**Minimum direct gap, lattice parameter c and density across crystals of space group R3m that contain fluorine**

We run PBE calculations in CP2K on 7 crystals of space group R3m that contain fluorine and collect their minimum direct gap, lattice parameter c and density in the table below. PBE usually gives volumes slightly larger than measured, and so densities slightly too low.

```
crystal	minimum direct gap (eV)	c (Å)	density (g/cm³)
BaSnO2F2	1.768	20.2593	5.7
Cs2GaTlI3F3	1.116	18.8321	4.4
Cs2GaTlCl3F3	1.631	18.0975	4.3
BaZrO2F2	4.109	20.5362	5.4
LiCuBrF	0.606	18.4711	3.8
Cs2GaTlBr3F3	1.289	18.7693	4.6
BaHfO2F2	4.564	20.4700	7.1
```

If we compare any two crystals, the one with the larger minimum direct gap most often has the higher density as well. Compare Cs2GaTlCl3F3 with Cs2GaTlI3F3. With 1.631 eV against 1.116 eV, Cs2GaTlCl3F3 has the larger minimum direct gap, yet its density of 4.3 g/cm³ comes out lower than the 4.4 g/cm³ we find for Cs2GaTlI3F3. The minimum direct gap runs from 0.606 eV for LiCuBrF up to 4.564 eV for BaHfO2F2. Cs2GaTlCl3F3 1.631 eV, Cs2GaTlBr3F3 1.289 eV, Cs2GaTlI3F3 1.116 eV: we swap one element for the next one down its group, and the minimum direct gap goes down at every step. We get a mean minimum direct gap of 3.480 eV for the 3 crystals that contain oxygen and 1.161 eV for all the others.